For 8 crystals that contain nickel I calculated the mean nearest-neighbour distance and formation energy with PET-OMat-S, using UPET, and the following table sets out the results. The column with the mean atomic mass needs no calculation, since the formula already fixes it.

| crystal | structure | mean nearest-neighbour distance (Å) | formation energy (eV/atom) | mean atomic mass (u) |
|---|---|---|---|---|
| Mn4In5Ni | P4/mmm | 2.826 | 0.1329 | 85.25 |
| NiPd | P4/mmm | 2.627 | 0.0229 | 82.56 |
| CoNiCu4Ag2 | P4/nmm | 2.622 | 0.2038 | 73.44 |
| Nb8Ni2SiSb | P422 | 2.597 | -0.1705 | 84.21 |
| FeNi3 | Pmmn | 2.484 | -0.0685 | 57.98 |
| TiNiSi2 | Pmn2_1 | 2.429 | -0.5380 | 40.68 |
| NiPdSiGe | P4mm | 2.398 | -0.3256 | 66.46 |
| Co4Ni3PtB4 | Amm2 | 2.096 | -0.2110 | 54.18 |

If I compare two crystals from the table, the one with the higher formation energy more often than not has the larger mean nearest-neighbour distance. I would point to Co4Ni3PtB4 and TiNiSi2 as a case that goes against this. Although Co4Ni3PtB4 has the higher formation energy (-0.2110 eV/atom, compared with -0.5380 eV/atom), its mean nearest-neighbour distance (2.096 Å) is smaller than that of TiNiSi2 (2.429 Å). Of the crystals in the table, Mn4In5Ni has the largest mean nearest-neighbour distance (2.826 Å) and Co4Ni3PtB4 the smallest (2.096 Å).